# Results for films that contain carbon: ionisation energy, electron affinity and band gap

For this report I calculated the ionisation energy, electron affinity and band gap of 10 films that contain carbon with PBE, using CP2K, and the results are collected in the table. For the geometry of each crystal I used structures relaxed earlier with PBEsol.

```
crystal         crystal structure             film  ionisation energy (eV)  electron affinity (eV)  band gap (eV)
Ge2SnC3(010)                 Imm2  5.0 Å, H-capped                    4.41                   1.769            2.6
HfSiC2(11-20)                 R3m            8.2 Å                    3.77                   3.016            0.8
TiSiC2(11-20)              P6_3mc            6.3 Å                    4.00                   3.293            0.7
ScAlTeC(11-20)                R3m            3.8 Å                    5.13                   3.702            1.4
Al2CS(11-20)                 P3m1            5.2 Å                    4.53                   3.722            0.8
VAlC2(11-20)                  R3m            8.1 Å                    4.54                   3.883            0.7
Si2Ge2SnC(100)               Imm2            3.6 Å                    4.75                   3.949            0.8
SiGe5C2(11-20)               P3m1            3.6 Å                    4.57                   4.146            0.4
Ge3C(11-20)                  P3m1            3.6 Å                    4.63                   4.228            0.4
WSiC2(11-20)                 P3m1            7.7 Å                    4.84                   4.711            0.0
```

When I compared the ionisation energy with the electron affinity, a higher ionisation energy was most of the time linked to a larger electron affinity. I noticed at least one case that does not fit. With 5.13 eV, the ionisation energy of ScAlTeC(11-20) is higher than the 4.57 eV of SiGe5C2(11-20), but the electron affinity of ScAlTeC(11-20) is smaller, at 3.702 eV against 4.146 eV. I found the highest ionisation energy for ScAlTeC(11-20), at 5.13 eV, while the lowest belongs to HfSiC2(11-20), at 3.77 eV.